**Films with (001) faces and their net spin moment per atom and density of states near the Fermi level**

For 15 films with (001) faces, the table gives the net spin moment per atom and density of states near the Fermi level. The calculations used r2SCAN as implemented in the unnamed code. Structural relaxation had been done with PBEsol before these calculations.

| crystal | crystal structure | film | net moment per atom (μB) | DOS within 0.2 eV of the Fermi level (states/eV per atom) |
|---|---|---|---|---|
| Co(001) | fcc | 3.5 Å | 1.874 | 0.666 |
| FeCo2(001) | Cmcm | 10.2 Å | 2.113 | 0.816 |
| Co4Ru(001) | C2/m | 5.3 Å | 1.668 | 1.003 |
| Ni2Pt(001) | Immm | 11.6 Å | 0.712 | 1.185 |
| AlCo(001) | – | 12 Å, Al at the surface | 0.500 | 0.520 |
| CoNiRh2(001) | – | 8 Å, Ni at the surface | 1.149 | 1.099 |
| Al2Co3Ag(001) | – | 12 Å, Ag at the surface | 0.602 | 0.702 |
| CoRh(001) | C2/m | 3.9 Å | 1.567 | 0.961 |
| Mn4Fe9Co2(001) | – | 13 Å, Co at the surface | 2.024 | 0.826 |
| NiPd(001) | C2/m | 17.3 Å | 0.594 | 0.969 |
| SrVPbO4(001) | – | 13 Å, Pb at the surface | 0.143 | 0.361 |
| Fe2Si(001) | I4/mmm | 13.2 Å | 1.310 | 0.725 |
| FeCo(001) | Imma | 4.0 Å | 2.322 | 0.673 |
| FeNi3Si4(001) | – | 9 Å, Fe at the surface | 0.181 | 0.383 |
| CoRu(001) | – | 12 Å, Ru at the surface | 0.838 | 1.258 |

We find no clear link between the density of states near the Fermi level and the net spin moment per atom here.